### Calculated density of states near the Fermi level and outward shift of the neighbours of point defects in crystals that contain magnesium

Below are the density of states near the Fermi level and outward shift of the neighbours of 8 point defects in crystals that contain magnesium. All values come from calculations with PBE in VASP 6.6.1.

| crystal | crystal structure | defect | DOS within 0.4 eV of the Fermi level (states/eV per atom) | mean outward shift of neighbours (Å) |
|---|---|---|---|---|
| MgAlAg2 | Heusler | Ag vacancy, cell of 31 atoms | 0.247 | −0.096 |
| LiMg3Ag4 | Im-3m | Ag vacancy, cell of 31 atoms | 0.309 | −0.058 |
| LiMg | Amm2 | Mg vacancy, −1.5% biaxial strain in the (10-10) plane, cell of 31 atoms | 0.450 | −0.027 |
| Li3Mg2 | C2/m | Li vacancy (next to 10 Li and 4 Mg), cell of 34 atoms | 0.455 | −0.049 |
| Mg | R-3m | Mg vacancy (site 1 of 2), cell of 26 atoms | 0.458 | −0.025 |
| La2Mg17 | P6_3/mmc | La vacancy (18-fold site), cell of 37 atoms | 0.473 | 0.024 |
| Mg14HfSn | Amm2 | Mg vacancy (site 5 of 7), cell of 31 atoms | 0.497 | −0.027 |
| MgRuN2 | R3m | N vacancy (next to 1 Mg and 3 Ru), cell of 27 atoms | 0.498 | 0.347 |

Among these crystals, the N vacancy in MgRuN2 has the largest outward shift of the neighbours, at 0.347 Å, while the Ag vacancy in MgAlAg2 has the smallest, at −0.096 Å. Where the outward shift of the neighbours is larger, the density of states near the Fermi level is usually higher too. Compare the Mg vacancy in Mg and the Mg vacancy in Mg14HfSn. Although the outward shift of the neighbours of the Mg vacancy in Mg is larger (−0.025 Å against −0.027 Å), its density of states near the Fermi level (0.458 states/eV per atom) is lower than the 0.497 states/eV per atom of the Mg vacancy in Mg14HfSn.